A worked example: ionisation energy and band gap in films that contain silicon

Here we look at 9 films that contain silicon. For each one, the ionisation energy and band gap were computed with HSE06@PBE, using GPAW, and the results are collected in the table. The structures used here were relaxed beforehand with PBE, another method.

```
crystal          crystal structure              film  ionisation energy (eV)  band gap (eV)
SiO2(10-10)                 P3_121            11.6 Å                    8.79          4.298
MgSiO3(100)                   C2/m             5.2 Å                    7.75          4.569
Si2Ge(001)                    C2/c  16.2 Å, H-capped                    4.73          1.172
MgSiN2(100)                 Pna2_1             8.0 Å                    5.70          3.382
Si4Ge(100)                    C2/m  11.3 Å, H-capped                    5.14          1.768
HfSiO4(110)               I4_1/amd             9.4 Å                    9.16          6.171
Si3Sn(11-20)                   R3m   8.1 Å, H-capped                    5.02          1.757
Si2Sn(010)                    Imm2   6.2 Å, H-capped                    5.16          1.715
SiGe2Sn3C6(010)                 Cm            15.3 Å                    5.49          1.203
```

Scanning the ionisation energy column, you will find the largest value for HfSiO4(110), at 9.16 eV, and the smallest for Si2Ge(001), at 4.73 eV. In this table, band gap and ionisation energy tend to move in the same direction, with a larger band gap in most cases pairing with a higher ionisation energy. Not every pair follows this rule. Si4Ge(100) has a larger band gap than SiGe2Sn3C6(010) (1.768 eV against 1.203 eV), yet its ionisation energy is lower: 5.14 eV against 5.49 eV. Splitting the table helps here. Crystals that contain oxygen, 3 in all, average 8.57 eV in ionisation energy, and the rest average 5.21 eV.